### Computed electron affinity, ionisation energy and band gap of films with (11-20) faces that contain oxygen

PBEsol calculations in ABINIT 10.8.3 supplied the electron affinity, ionisation energy and band gap of the 10 films with (11-20) faces that contain oxygen in the following table.

\begin{tabular}{lrrrrr}
\hline
crystal & crystal structure & film & electron affinity (eV) & ionisation energy (eV) & band gap (eV) \\
\hline
Li2NbBiO6(11-20) & R-3 & 7.8 Å & 6.033 & 7.0 & 1.0 \\
Al2O3(11-20) & R-3 & 4.8 Å & 3.527 & 7.0 & 3.5 \\
LiNbO3(11-20) & R3c & 10.3 Å & 3.869 & 7.0 & 3.1 \\
InGaZnO4(11-20) & R3m & 6.6 Å & 4.795 & 6.4 & 1.6 \\
Zn5Cd3Hg2O10(11-20) & – & 8 Å, Hg at the surface & 5.107 & 6.1 & 1.0 \\
TaAgO3(11-20) & R-3c & 5.5 Å & 3.455 & 5.6 & 2.2 \\
Mg2Zn5Cd3O10(11-20) & – & 8 Å, Mg at the surface & 4.500 & 5.6 & 1.1 \\
Sc2TeSeO(11-20) & R3m & 3.7 Å & 4.187 & 5.6 & 1.4 \\
Zn5Cd3Sn2O10(11-20) & – & 8 Å, Sn at the surface & 4.060 & 5.4 & 1.4 \\
LuYO3(11-20) & P3m1 & 7.2 Å & 1.676 & 4.4 & 2.7 \\
\hline
\end{tabular}

Sorting the table by electron affinity shows the band gap decreasing for the most part. Al2O3(11-20) and LuYO3(11-20) do not fit the pattern. With 3.527 eV, Al2O3(11-20) has a larger electron affinity than LuYO3(11-20) with 1.676 eV, yet the band gap of Al2O3(11-20) (3.5 eV) is larger than that of LuYO3(11-20) (2.7 eV). Dividing the table by whether the crystals contain cadmium gives a mean band gap of 1.2 eV for the 3 that do and 2.2 eV for those that do not.